The distance to the site's neighbours and substitution energy of point defects in crystals that contain tantalum

The table below holds the distance to the site's neighbours and substitution energy of 10 point defects in crystals that contain tantalum. All values were calculated with PET-OMat-S in UPET 0.3.1.

```
crystal,crystal structure,defect,mean distance to neighbours (Å),substitution energy (eV)
Ta3Nb,Fm-3m,"Ti-doped, cell of 32 atoms",2.872,0.1
Ta,bcc,"Ti-doped, cell of 32 atoms",2.872,0.2
Ta3Au,Pm-3n,"Cu-doped, cell of 32 atoms",2.857,0.6
TaPd3,I4/mmm,"Ag-doped, cell of 36 atoms",2.824,1.2
TaRe,Cmmm,"Mn-doped, cell of 32 atoms",2.763,0.4
TaAlCo2,Heusler,"Pb-doped, cell of 32 atoms",2.681,3.0
Ta2NbSi6,C222,"V-doped, cell of 36 atoms",2.663,0.4
TaNbC2,P4/mmm,"Pb-doped, cell of 32 atoms",2.352,7.7
Ta2NbN3,P3,"Pb-doped, cell of 36 atoms",2.331,5.0
TaC,rock salt,"Na-doped, cell of 54 atoms",2.314,3.1
```

A larger distance to the site's neighbours mostly goes with a lower substitution energy. The tendency does not hold for Ag-doped TaPd3 and V-doped Ta2NbSi6: the distance to the site's neighbours of Ag-doped TaPd3 is larger (2.824 Å against 2.663 Å), but its substitution energy, 1.2 eV, is higher than that of V-doped Ta2NbSi6, 0.4 eV.

Energies are for neutral defects whose atoms are exchanged with the pure elements.